# The volume per atom and elastic constant C13 of crystals of space group P3m1

The 9 crystals of space group P3m1 in the following table are characterised by their volume per atom and elastic constant C13, each value being the result of a calculation with rVV10 in the unnamed code.

```
crystal      volume per atom (Å³)  C13 (GPa)
SnBiBr                       31.2       20.3
Mo4Te3Se3S2                  22.4       14.3
PbI2                         42.8       12.9
Pt4SeS3O4                    15.1       43.0
BaAlSiH                      21.4       23.9
Mo4Te5S3                     23.2       14.8
Ge3I5Br                      35.5       11.7
In4TeSeS2                    30.4       16.1
ScSn2SbSe5                   27.3       27.9
```

Comparing the elastic constant C13 with the volume per atom, one finds that a higher elastic constant C13 goes with a smaller volume per atom in most of the table. A departure from this tendency is seen for SnBiBr and Mo4Te3Se3S2. Of the two, SnBiBr has the higher elastic constant C13, 20.3 GPa compared with 14.3 GPa, whereas its volume per atom, 31.2 Å³, is larger than the 22.4 Å³ of Mo4Te3Se3S2. The 4 crystals that contain sulfur have a mean volume per atom of 22.8 Å³, whereas the others average 31.6 Å³. The largest volume per atom in the table belongs to PbI2 and the smallest to Pt4SeS3O4, the two values being 42.8 Å³ and 15.1 Å³.

Calculations of this kind do not show whether all of these crystals can actually be made, and some of them exist only on paper.